Computed ionisation energy and minimum direct gap, films with (110) faces

The data set covers 9 films with (110) faces. Their ionisation energy and minimum direct gap are computed values, from HSE06@PBE calculations run in GPAW 26.7.0. The calculations use structures previously relaxed with a different method, PBEsol.

| crystal | crystal structure | film | ionisation energy (eV) | minimum direct gap (eV) |
|---|---|---|---|---|
| In2AsP(110) | I-42d | 8.5 Å | 5.4 | 1.650 |
| MgSiN2(110) | I-42d | 4.9 Å | 5.9 | 3.498 |
| LiAlF4(110) | – | 9 Å, F at the surface | 11.5 | 8.979 |
| SrTe(110) | rock salt | 14.0 Å | 4.6 | 2.355 |
| NaCl(110) | rock salt | 15.8 Å | 7.3 | 5.686 |
| BN(110) | zinc blende | 8.9 Å | 7.6 | 4.229 |
| MgSiP2(110) | I-42d | 12.2 Å | 5.9 | 1.910 |
| CsRbCl2(110) | P4/mmm | 13.5 Å | 6.7 | 5.835 |
| C(110) | diamond | 5.0 Å, H-capped | 4.1 | 3.180 |

There is a broad tendency for a larger minimum direct gap to go with a higher ionisation energy. One counter-example is CsRbCl2(110), whose minimum direct gap of 5.835 eV is larger than the 4.229 eV of BN(110). Even so, its ionisation energy is lower, at 6.7 eV compared with 7.6 eV.